Each row is one of 15 point defects in crystals that contain hafnium. The columns hold the maximum shift of a host atom, defect formation energy and outward shift of the neighbours. We calculated them in UPET with PET-OMat-S.

| crystal | crystal structure | defect | max. shift of a host atom (Å) | defect formation energy (eV) | mean outward shift of neighbours (Å) |
|---|---|---|---|---|---|
| ZrHfAl4C5 | R3m | Al vacancy (site 4 of 4), cell of 32 atoms | 0.150 | 5.19 | 0.15 |
| Zr2HfCN2 | P3m1 | Hf vacancy, cell of 23 atoms | 0.129 | 5.08 | 0.10 |
| HfTi2N3 | P-3m1 | N vacancy (next to 6 Ti), cell of 23 atoms | 0.087 | 2.84 | 0.09 |
| Hf2TiS6 | – | Hf-on-Ti antisite, sheet, cell of 36 atoms | 0.087 | -0.94 | 0.08 |
| Zr2HfGeS8 | P-42m | S vacancy (3-fold site), cell of 23 atoms | 1.097 | 1.46 | 0.08 |
| BaSr2Hf3O9 | P4/mmm | Hf vacancy (site 1 of 2), cell of 29 atoms | 0.237 | 16.51 | 0.07 |
| Sr2ZrHfO6 | P4/mbm | Hf vacancy, cell of 39 atoms | 0.222 | 16.62 | 0.06 |
| Hf4CN2 | I-4m2 | N vacancy (site 1 of 2), cell of 34 atoms | 0.061 | 3.72 | 0.06 |
| HfTiCN | R3m | N vacancy (next to 3 Hf and 3 Ti), cell of 31 atoms | 0.080 | 3.35 | 0.05 |
| Hf4Ti3IrSi8 | Pm | Si vacancy (site 6 of 8), cell of 31 atoms | 0.317 | 1.48 | 0.02 |
| ZrHfSe2O2 | Pmm2 | Zr-on-Hf antisite, cell of 24 atoms | 0.043 | 0.10 | 0.00 |
| HfGeO4 | I4_1/a | Ge-on-Hf antisite, cell of 24 atoms | 0.179 | 8.07 | -0.02 |
| HfTaC2 | R-3m | Ta-on-Hf antisite, cell of 28 atoms | 0.030 | 0.92 | -0.03 |
| HfTaCN | R3m | C-on-N antisite, cell of 28 atoms | 0.053 | 1.11 | -0.04 |
| Th3HfPd12 | P-3m1 | Th vacancy (site 1 of 2), cell of 31 atoms | 0.260 | 4.47 | -0.07 |

The outward shift of the neighbours spans a range from -0.07 Å for the Th vacancy in Th3HfPd12 to 0.15 Å for the Al vacancy in ZrHfAl4C5. In this table, the outward shift of the neighbours and the defect formation energy show no clear relation. Among the crystals that contain zirconium, 5 in all, the mean outward shift of the neighbours is 0.08 Å. Among the others it is 0.02 Å.

The defect energies are for neutral defects, with atoms exchanged with the pure elements.